Calculations with PET-OMat-S in UPET gave the formation energy and elastic constant C33 of 9 crystals that contain nickel, which the table reports.

<table>
<tr><th>crystal</th><th>formation energy (eV/atom)</th><th>C33 (GPa)</th></tr>
<tr><td>Mn2NiAuPb2 (R3m)</td><td>0.1596</td><td>99.3</td></tr>
<tr><td>Ni3Cu7Ag2 (P-4m2)</td><td>0.0906</td><td>178.3</td></tr>
<tr><td>Co5Ni4Pt (P3m1)</td><td>0.0327</td><td>345.2</td></tr>
<tr><td>MnNi5Ir6 (P4/mmm)</td><td>-0.0016</td><td>328.9</td></tr>
<tr><td>MnFeCo2Ni4 (P-4m2)</td><td>-0.0598</td><td>225.1</td></tr>
<tr><td>Co3Ni3Pt2 (P4mm)</td><td>-0.0764</td><td>244.3</td></tr>
<tr><td>Ta3Co2NiSi3 (P3m1)</td><td>-0.3224</td><td>270.7</td></tr>
<tr><td>Ni5Pd3Si2Ge2 (P3m1)</td><td>-0.3791</td><td>100.9</td></tr>
<tr><td>NiIrSi4 (P4/mmm)</td><td>-0.4358</td><td>214.5</td></tr>
</table>

In the table, the elastic constant C33 of Co5Ni4Pt (345.2 GPa) is the highest, and that of Mn2NiAuPb2 (99.3 GPa) the lowest. In this set, the formation energy does not follow the elastic constant C33 in any clear way.

A similar elastic constant C33 does not imply a similar formation energy: Mn2NiAuPb2 has 99.3 GPa and 0.1596 eV/atom, Ni5Pd3Si2Ge2 has 100.9 GPa and -0.3791 eV/atom. A mean elastic constant C33 of 271.3 GPa is found for the 4 crystals that contain cobalt, compared with 184.4 GPa for the rest.